Calculated mean nearest-neighbour distance and minimum optical phonon frequency of crystals with the half-Heusler structure

The table covers 10 crystals with the half-Heusler structure. Its columns give the mean nearest-neighbour distance and minimum optical phonon frequency, as calculated with HSE06 in VASP 6.6.1.

| crystal | mean nearest-neighbour distance (Å) | min. optical phonon at Γ (cm⁻¹) |
|---|---|---|
| ZrPdSn | 2.7451 | 178 |
| ZrIrSb | 2.7285 | 176 |
| TaIrSi | 2.5548 | 205 |
| NbRuBi | 2.6980 | 167 |
| HfPdSn | 2.7290 | 153 |
| NbRuAs | 2.5535 | 209 |
| TiPdSn | 2.6602 | 196 |
| TiIrSb | 2.6438 | 200 |
| MgAuSb | 2.7996 | 119 |
| HfIrSb | 2.7146 | 167 |

The minimum optical phonon frequency and the mean nearest-neighbour distance tend to move in opposite directions. A higher minimum optical phonon frequency usually goes with a smaller mean nearest-neighbour distance. ZrPdSn and NbRuBi are an exception. ZrPdSn has the higher minimum optical phonon frequency (178 cm⁻¹ against 167 cm⁻¹). Yet its mean nearest-neighbour distance is larger, at 2.7451 Å against 2.6980 Å. Only one element changes in the series TiIrSb 2.6438 Å, ZrIrSb 2.7285 Å, HfIrSb 2.7146 Å. The mean nearest-neighbour distance shows no steady trend down the group.